# Formation energy, mean nearest-neighbour distance and lattice parameter c: calculated values for crystals of space group Pmmm that contain carbon

The table lists the formation energy, mean nearest-neighbour distance and lattice parameter c of 7 crystals of space group Pmmm that contain carbon, calculated with PBE in Quantum ESPRESSO 7.5. Unlike the calculated properties, the mean atomic mass requires nothing beyond the formula.

```
crystal      formation energy (eV/atom)  mean nearest-neighbour distance (Å)  mean atomic mass (u)   c (Å)
HfTa3C4                          -0.759                                 2.24                  96.2  6.3915
TiTa3C4                          -0.760                                 2.21                  79.8  6.2848
Cd2Co3Ni3C2                       0.059                                 2.07                  60.2  7.6822
Ta5AlC6                          -0.515                                 2.21                  83.6  9.4223
TiTa5C6                          -0.729                                 2.22                  85.4  9.4357
ZrTa3C4                          -0.740                                 2.25                  85.3  6.4103
Ta5VC6                           -0.620                                 2.20                  85.6  9.3949
```

The lattice parameter c is largest for TiTa5C6 (9.4357 Å) and smallest for TiTa3C4 (6.2848 Å). In most of the table, where the formation energy is higher, the lattice parameter c is larger as well. The tendency does not hold for Cd2Co3Ni3C2 and TiTa5C6. The formation energy of Cd2Co3Ni3C2, 0.059 eV/atom, is higher than that of TiTa5C6, -0.729 eV/atom, but its lattice parameter c, 7.6822 Å, is smaller than the 9.4357 Å of TiTa5C6. In the series TiTa3C4 6.2848 Å, ZrTa3C4 6.4103 Å, HfTa3C4 6.3915 Å, one element moves down its group at each step, but the lattice parameter c does not change in one direction throughout. TiTa5C6 and ZrTa3C4 have nearly the same formation energy (-0.729 eV/atom and -0.740 eV/atom) but clearly different lattice parameters c (9.4357 Å and 6.4103 Å).